**Outward shift of the neighbours, defect formation energy and maximum shift of a host atom of silicon vacancies in crystals that contain tin**

The table lists the outward shift of the neighbours, defect formation energy and maximum shift of a host atom of 15 silicon vacancies in crystals that contain tin, calculated with PBEsol in the unnamed code.

```
crystal     crystal structure                                                                                defect  mean outward shift of neighbours (Å)  defect formation energy (eV)  max. shift of a host atom (Å)
Si4GeSnC4                 I-4                                                          Si vacancy, cell of 39 atoms                                   0.0                         3.557                          1.918
Si3SnO8                  C2/m                                            Si vacancy (site 2 of 2), cell of 47 atoms                                   0.1                        13.948                          0.172
Si6GeSn3C2                 P3                                            Si vacancy (site 2 of 2), cell of 35 atoms                                   0.4                         3.027                          0.431
Si3GeSn                   R3m                                            Si vacancy (site 1 of 6), cell of 29 atoms                                  -0.5                         2.561                          1.610
Si3SnC4                  P3m1  Si vacancy (site 2 of 3), −1.5% biaxial strain in the (0001) plane, cell of 31 atoms                                   0.2                         7.381                          0.318
Si3Sn                    R-3m                                           Si vacancy (next to 4 Si), cell of 31 atoms                                  -0.2                         3.074                          0.603
Si2GeSn                 P-6m2                                           Si vacancy (next to 4 Si), cell of 31 atoms                                  -0.2                         2.765                          0.589
Si3Ge4Sn           I2_12_12_1                                            Si vacancy (site 1 of 3), cell of 31 atoms                                  -0.3                         2.298                          0.396
SiGeSn2                  P3m1                                  Si vacancy (next to 1 Ge and 3 Sn), cell of 31 atoms                                  -0.4                         0.895                          0.827
Si14SnC                 P-42m                                            Si vacancy (site 3 of 5), cell of 31 atoms                                  -0.4                         2.803                          0.628
Si2Ge3Sn                 P3m1                                            Si vacancy (site 2 of 4), cell of 47 atoms                                  -0.6                         2.311                          1.992
Si2GeSnO8                Imm2                                            Si vacancy (site 1 of 2), cell of 35 atoms                                   0.2                        13.996                          0.334
Si5GeSnC                   Cm                                            Si vacancy (site 4 of 5), cell of 31 atoms                                  -0.5                         0.187                          0.921
CdSiSnO5                 C2/c                                                          Si vacancy, cell of 47 atoms                                  -0.1                        12.393                          0.739
Si4Sn3C3                  R3m                                           Si vacancy (next to 3 Si), cell of 29 atoms                                  -0.5                         0.936                          0.511
```

A higher defect formation energy generally goes with a larger outward shift of the neighbours, although not in every case. A departure from this pattern appears for the Si vacancy in CdSiSnO5 and the Si vacancy in Si6GeSn3C2. The defect formation energy is higher for the Si vacancy in CdSiSnO5 (12.393 eV) than for the Si vacancy in Si6GeSn3C2 (3.027 eV), yet the outward shift of the neighbours is smaller for the Si vacancy in CdSiSnO5 (-0.1 Å) than for the Si vacancy in Si6GeSn3C2 (0.4 Å). Of all crystals listed, the Si vacancy in Si6GeSn3C2 has the largest outward shift of the neighbours (0.4 Å), while the Si vacancy in Si2Ge3Sn has the smallest outward shift of the neighbours (-0.6 Å). The mean outward shift of the neighbours is 0.1 Å among the 3 crystals that contain oxygen and -0.2 Å among the others. We consider neutral defects only. Their energies are computed for atoms exchanged with the pure elements.